I ran SevenNet-0 calculations in SevenNet 0.13.0 for 15 crystals of three elements, and the table below gives the mean nearest-neighbour distance, elastic constant C44 and elastic constant C12 that came out of them.

```
crystal   structure  mean nearest-neighbour distance (Å)  C44 (GPa)  C12 (GPa)
ScAuO2         R-3m                                 2.09       12.6       77.3
VMo7N8         P3m1                                 2.11      128.2      270.5
Hf3V2N5        R-3m                                 2.17       79.5      230.9
Hf2MoN3       P-3m1                                 2.21       72.0      251.6
ScHf2C3       P-3m1                                 2.31      151.0      140.8
LiGa2Ni     Heusler                                 2.56       28.5       82.8
TiMoSi        P-62m                                 2.57       58.1      170.4
Hg6SeS5        P3m1                                 2.61       10.1       41.3
Zn2SeS         R-3m                                 2.61       26.5       63.7
Ti4TeSe3      P-6m2                                 2.62       72.4       46.2
NbCo2Pt      P4/mmm                                 2.66       43.1      217.2
V2AlCu         P3m1                                 2.67       19.9      177.0
Tl2PBr       P4/mmm                                 3.21        5.4       28.0
SrCa6Sn      P4/mmm                                 3.59        8.7       16.4
Cs2IBr       P4/mmm                                 3.91        2.7        3.5
```

The mean nearest-neighbour distance and the elastic constant C12 broadly run against each other here, so that a larger mean nearest-neighbour distance usually comes with a lower elastic constant C12. NbCo2Pt and ScAuO2 go against the trend. With a mean nearest-neighbour distance of 2.66 Å, NbCo2Pt lies above ScAuO2 at 2.09 Å, while its elastic constant C12 is higher, at 217.2 GPa against 77.3 GPa. Although the mean nearest-neighbour distance of Zn2SeS (2.61 Å) is close to that of NbCo2Pt (2.66 Å), the two crystals are quite far apart in elastic constant C12, with 63.7 GPa against 217.2 GPa.